The table below lists the maximum zone-centre phonon frequency without LO shift and Debye temperature of 11 crystals of space group Imm2. All values were calculated with PET-OMAD-S+D3(BJ) in UPET.

| crystal | max. phonon at Γ, no LO shift (cm⁻¹) | elastic Debye temperature (K) |
|---|---|---|
| ZnHg2Te3 | 190 | 142.08 |
| Mg5Te2Se2S | 336 | 199.86 |
| Zn3Te2Se | 228 | 232.70 |
| Zn5Te2Se2S | 290 | 256.42 |
| In3AsP2 | 339 | 266.74 |
| Al2In5As6N | 401 | 268.57 |
| Ga2In3AsP4 | 352 | 301.59 |
| Ga3SbAsP | 338 | 301.74 |
| GaIn2AsN2 | 573 | 332.71 |
| Al6GaAs6P | 441 | 367.27 |
| Al5As2P3 | 447 | 437.41 |

The Debye temperature runs from 142.08 K for ZnHg2Te3 up to 437.41 K for Al5As2P3. There is a tendency here: a higher maximum zone-centre phonon frequency without LO shift usually goes along with a higher Debye temperature. Here is one case that does not fit: the maximum zone-centre phonon frequency without LO shift is 401 cm⁻¹ for Al2In5As6N and 338 cm⁻¹ for Ga3SbAsP, while the Debye temperature is 268.57 K for Al2In5As6N and 301.74 K for Ga3SbAsP, so Al2In5As6N has the lower Debye temperature of the two.